### Crystals that contain gallium: volume per atom, elastic constant C44, band gap and elastic constant C33

For this report, the volume per atom, elastic constant C44, band gap and elastic constant C33 of 10 crystals that contain gallium were calculated with PBEsol using the unnamed code, and the results are collected in the following table.

\begin{tabular}{lrrrrr}
\hline
crystal & structure & volume per atom (Å³) & C44 (GPa) & band gap (eV) & C33 (GPa) \\
\hline
GaCuHg2Te4 & I-4 & 30.3 & 26 & 0.00 & 62 \\
GaFe6Ge2 & P-62m & 11.9 & 40 & 0.00 & 171 \\
GaIn5As6 & P31m & 27.2 & 23 & 0.00 & 114 \\
GaIn3Sb2P2 & R3m & 28.3 & 23 & 0.00 & 107 \\
GaInAg2Te4 & I-4 & 31.4 & 22 & 0.19 & 59 \\
GaCuO2 & R-3m & 10.9 & 31 & 0.93 & 499 \\
ScGaCu2O4 & P-3m1 & 11.7 & 24 & 1.05 & 441 \\
LuGaO3 & P6\_3cm & 11.8 & 107 & 2.75 & 328 \\
AlGaO3 & R-3c & 9.2 & 91 & 3.00 & 286 \\
Sr3TaGa3Si2O14 & P321 & 13.1 & 51 & 4.01 & 194 \\
\hline
\end{tabular}

The two ends of the range of elastic constant C44 are LuGaO3, with the highest elastic constant C44 of 107 GPa, and GaInAg2Te4, with the lowest elastic constant C44 of 22 GPa. The volume per atom and the elastic constant C44 appear to be inversely linked, since a larger volume per atom generally comes with a lower elastic constant C44 in this set. Sr3TaGa3Si2O14 does not follow this trend, however: its volume per atom is larger than that of ScGaCu2O4 (13.1 Å³ against 11.7 Å³), yet its elastic constant C44, 51 GPa, is higher than the 24 GPa of ScGaCu2O4.